Calculated maximum zone-centre phonon frequency without LO shift, minimum optical phonon frequency, density and mean nearest-neighbour distance for 12 crystals that contain germanium. Method: MACE-MPA-0. Code: MACE.

```
crystal              max. phonon at Γ, no LO shift (cm⁻¹)  min. optical phonon at Γ (cm⁻¹)  density (g/cm³)  mean nearest-neighbour distance (Å)
Li2Ga2SiGe3O12 (P1)                                   961                             68.6             4.33                                 1.77
Ge5C7 (P3m1)                                         1009                             35.0             5.32                                 1.83
CdCu2GeO4 (P-3m1)                                     628                             28.0             5.77                                 1.91
HfSi2GeS8 (P3m1)                                      489                           -120.4             1.81                                 2.17
Ni8Si7Ge (Pm)                                         363                            116.4             6.25                                 2.29
Ni3PdSi3Ge (Pm)                                       372                            109.2             6.93                                 2.34
PdPt2RuSi2Ge2 (Pm)                                    349                             63.8            10.68                                 2.45
Pt4SiGe (C2/m)                                        353                            -28.4            15.42                                 2.47
Si3GeSn2 (Cm)                                         381                             50.0             4.30                                 2.48
Ti2SiGe (Pmmm)                                        344                             59.1             5.28                                 2.61
Ti4SiGe (P-6m2)                                       337                            114.5             5.21                                 2.61
GeSnTeS (P4/mmm)                                      141                           -135.8             5.53                                 2.95
```

- Where the mean nearest-neighbour distance is larger, the maximum zone-centre phonon frequency without LO shift is mostly lower.
- Not all pairs follow. For Si3GeSn2, mean nearest-neighbour distance is 2.48 Å and maximum zone-centre phonon frequency without LO shift is 381 cm⁻¹. For Ni8Si7Ge, mean nearest-neighbour distance is 2.29 Å and maximum zone-centre phonon frequency without LO shift is 363 cm⁻¹. So the larger mean nearest-neighbour distance comes with the higher maximum zone-centre phonon frequency without LO shift here.
- Largest value of maximum zone-centre phonon frequency without LO shift is for Ge5C7 (1009 cm⁻¹). Smallest is for GeSnTeS (141 cm⁻¹).

The table lists some phonon frequencies as negative. These are imaginary frequencies. They show that this form of the structure is not stable.